Distance to the site's neighbours, change in volume per atom and maximum gap near the Fermi level for a set of point defects in crystals that contain oxygen

Here 9 point defects in crystals that contain oxygen are compared by their distance to the site's neighbours, change in volume per atom and maximum gap near the Fermi level, each value calculated with HSE06 as implemented in the unnamed code.

```
crystal  crystal structure                      defect  mean distance to neighbours (Å)  change in volume (%)  max. gap near the Fermi level (eV)
Ga4GeO8               C2/m                     12.5% S                             2.29                   9.0                                 0.9
Sr3V2O8               R-3m                    8.33% In                             2.75                  -0.4                                 2.0
SrLu2O4               Cmcm  In-doped, cell of 28 atoms                             2.63                   0.3                                 2.0
ScNbO4                P2/c                       25% V                             1.91                  -2.2                                 4.1
SrHfO3              I4/mcm                    12.5% Ta                             2.03                  -0.6                                 5.0
SrWO4               I4_1/a                      25% Lu                             2.39                  -6.2                                 3.9
SnO2                  Pbcn                      25% Mn                             1.91                  -6.1                                 3.2
ZnGeO3                 R3c  Se-doped, cell of 40 atoms                             2.27                   5.2                                 2.3
BaTiO3                P4mm                    12.5% Sr                             2.80                  -1.0                                 3.4
```

If the rows are compared pairwise, the one with the larger change in volume per atom usually has the smaller maximum gap near the Fermi level. Compare SrHfO3 with 12.5% Ta with SnO2 with 25% Mn. With -0.6 % against -6.1 %, SrHfO3 with 12.5% Ta has the larger change in volume per atom, and still its maximum gap near the Fermi level is larger: 5.0 eV against 3.2 eV. The maximum gap near the Fermi level ranges from 0.9 eV for Ga4GeO8 with 12.5% S up to 5.0 eV for SrHfO3 with 12.5% Ta.